Below are the calculated maximum zone-centre phonon frequency without LO shift, density and bulk modulus of 12 crystals of space group Cmmm that contain oxygen. All values come from r2SCAN calculations in the unnamed plane-wave code.

| crystal | max. phonon at Γ, no LO shift (cm⁻¹) | density (g/cm³) | bulk modulus (GPa) |
|---|---|---|---|
| Si2GeSnO8 | 892 | 5.659 | 268 |
| SiGeO4 | 906 | 5.346 | 283 |
| MgZnO2 | 602 | 4.096 | 126 |
| TaIrO4 | 752 | 10.720 | 273 |
| TiSiO4 | 874 | 4.261 | 269 |
| TiSi2SnO8 | 869 | 5.128 | 264 |
| ZrGeO4 | 805 | 5.674 | 230 |
| Zr2TiSiO8 | 826 | 4.896 | 240 |
| HfGeO4 | 820 | 7.963 | 238 |
| TiGeO4 | 826 | 5.166 | 241 |
| SnSiO4 | 858 | 5.923 | 259 |
| HfSi2SnO8 | 872 | 6.662 | 262 |

In this set, MgZnO2 has the lowest maximum zone-centre phonon frequency without LO shift, 602 cm⁻¹, and SiGeO4 the highest, 906 cm⁻¹. Crystals with a higher bulk modulus mostly have a higher maximum zone-centre phonon frequency without LO shift as well. TaIrO4 and SnSiO4 run against this tendency. The bulk modulus is 273 GPa for TaIrO4 and 259 GPa for SnSiO4, but the maximum zone-centre phonon frequency without LO shift of TaIrO4, 752 cm⁻¹, is lower than that of SnSiO4, 858 cm⁻¹. The series TiGeO4 826 cm⁻¹, ZrGeO4 805 cm⁻¹, HfGeO4 820 cm⁻¹ differs in one element only, taken down its group, but the maximum zone-centre phonon frequency without LO shift shows no consistent direction.

These calculations do not show whether all of these crystals can be made, and some exist only on paper.